The 11 point defects in crystals that contain yttrium in the table below were treated with MACE-MPA-0 in MACE, and their calculated distance to the site's neighbours, change in volume per atom and substitution energy are listed.

| crystal | crystal structure | defect | mean distance to neighbours (Å) | change in volume (%) | substitution energy (eV) |
|---|---|---|---|---|---|
| LaY2ScO6 | R3 | Zr-doped, cell of 30 atoms | 2.154 | −1.648 | 0.5 |
| YIn3N4 | Pm-3m | C-doped, cell of 32 atoms | 2.375 | 0.220 | 2.6 |
| YB6 | Pm-3m | Ta-doped, cell of 28 atoms | 3.055 | 0.956 | 4.1 |
| YB2C2 | P4/mbm | N-doped, cell of 30 atoms | 1.590 | 0.226 | 3.1 |
| YSc3InN5 | R3m | S-doped, cell of 40 atoms | 2.457 | 2.353 | 0.6 |
| YScAl4N6 | Cm | O-doped, cell of 36 atoms | 2.029 | 0.037 | −2.3 |
| YScIn2N4 | R-3m | O-doped, cell of 32 atoms | 2.396 | 0.421 | −2.8 |
| YAl3 | P6_3/mmc | Ga-doped, cell of 24 atoms | 3.009 | −0.092 | −0.1 |
| Y4HfN5 | I4/m | S-doped, cell of 30 atoms | 2.589 | 2.978 | 0.8 |
| Y3TaO7 | Cmcm | La-doped, cell of 44 atoms | 2.565 | 1.006 | −0.3 |
| YCo2B2 | I4/mmm | Fe-doped, cell of 25 atoms | 1.996 | 0.276 | 0.2 |

For the crystals in the table, the change in volume per atom and the substitution energy appear to be unrelated. The energies given are for neutral defects, with the pure elements serving as the source and sink of atoms.